Below are the volume per atom, density and formation energy for 7 crystals of three elements, calculated with PBE as implemented in VASP 6.6.1. The mean atomic mass is included for reference and follows from the formula, not from any calculation.

| crystal | structure | mean atomic mass (u) | volume per atom (Å³) | density (g/cm³) | formation energy (eV/atom) |
|---|---|---|---|---|---|
| HfTa5N6 | P-31m | 97.27 | 11.095 | 14.559 | -0.997 |
| ZrTi3O8 | C2/m | 30.23 | 11.258 | 4.460 | -3.115 |
| TiCu2Ir | F-43m | 91.79 | 13.779 | 11.062 | -0.270 |
| AlIn5N6 | Cm | 57.09 | 15.072 | 6.290 | -0.114 |
| TiTaSi2 | P-6m2 | 71.25 | 15.564 | 7.601 | -0.376 |
| ZnAl3Ga4 | Cm | 53.15 | 19.645 | 4.493 | 0.056 |
| CaMg10Cd | P6/mmm | 32.96 | 26.164 | 2.092 | 0.082 |

CaMg10Cd has the largest volume per atom in the table at 26.164 Å³, while HfTa5N6 has the smallest at 11.095 Å³. Crystals with a higher formation energy tend to have a larger volume per atom as well, though the trend is not strict. One pair that goes against the trend is HfTa5N6 and ZrTi3O8. The formation energy is -0.997 eV/atom for HfTa5N6 and -3.115 eV/atom for ZrTi3O8, while the volume per atom is 11.095 Å³ and 11.258 Å³, so the volume per atom of HfTa5N6 is smaller despite its higher formation energy. The mean volume per atom is 13.534 Å³ over the 3 crystals that contain titanium and 17.994 Å³ over the others.

Keep in mind that PBE tends to give slightly larger volumes than those measured, which makes the densities slightly too low.